Here we turn to 6 crystals that contain scandium. Their band gaps, as listed in the table, come from calculations with WC performed in GPAW 26.7.0. Geometries were taken from an earlier relaxation with HSE06. Only the mean atomic mass is independent of the calculations. It is obtained from the formula of each crystal.

<table>
<tr><th>crystal</th><th>mean atomic mass (u)</th><th>band gap (eV)</th></tr>
<tr><td>ScAgO2 (P6_3/mmc)</td><td>46</td><td>2.161</td></tr>
<tr><td>Y2ScCu3O6 (C2/m)</td><td>42</td><td>2.506</td></tr>
<tr><td>CuScO2 (R-3m)</td><td>35</td><td>2.227</td></tr>
<tr><td>YSc2Cu3O6 (C2/m)</td><td>39</td><td>2.354</td></tr>
<tr><td>ScAgS2 (I-42d)</td><td>54</td><td>1.747</td></tr>
<tr><td>ScInAg2S4 (I-4)</td><td>63</td><td>1.424</td></tr>
</table>

The band gap ranges from 1.424 eV for ScInAg2S4 to 2.506 eV for Y2ScCu3O6. Where the mean atomic mass is higher, the band gap is usually smaller. The tendency is not without exceptions. Thus Y2ScCu3O6 has a higher mean atomic mass than CuScO2 (42 u against 35 u), yet its band gap is larger: 2.506 eV compared with 2.227 eV. The 3 crystals that contain copper have a mean band gap of 2.362 eV, compared with 1.777 eV for the rest.